# Computed elastic constant C11 and effective electron mass of selected crystals of four elements

Table contents: elastic constant C11 and effective electron mass of 10 crystals of four elements, from PBE calculations performed with VASP.

| crystal | structure | C11 (GPa) | electron mass (mₑ) |
|---|---|---|---|
| AlInCu2Se4 | P-3m1 | 64.33 | 0.130 |
| Mg3HgSeS3 | P3m1 | 75.80 | 0.150 |
| Zn4TeSeS2 | P-4m2 | 104.87 | 0.118 |
| MgZn2CdO4 | P3m1 | 157.43 | 0.148 |
| MgGa4CdO8 | F-43m | 204.24 | 0.231 |
| Ba2ZrPbO6 | Fm-3m | 233.30 | 0.360 |
| Mg2ZrSnO6 | P4/mmm | 244.81 | 0.257 |
| Ca2ZrTiO6 | P4/mmm | 282.59 | 0.623 |
| Al2GaInN4 | P-4m2 | 324.63 | 0.196 |
| AlGa2InO6 | R3 | 341.59 | 0.234 |

The data show a general trend of elastic constant C11 rising with effective electron mass. Ba2ZrPbO6 deviates from this trend: its effective electron mass (0.360 mₑ) exceeds that of Al2GaInN4 (0.196 mₑ), yet its elastic constant C11 (233.30 GPa) is lower than that of Al2GaInN4 (324.63 GPa). Despite similar effective electron mass (0.231 mₑ for MgGa4CdO8, 0.234 mₑ for AlGa2InO6), the elastic constant C11 differs markedly: 204.24 GPa against 341.59 GPa. The largest effective electron mass is found for Ca2ZrTiO6, the smallest effective electron mass for Zn4TeSeS2.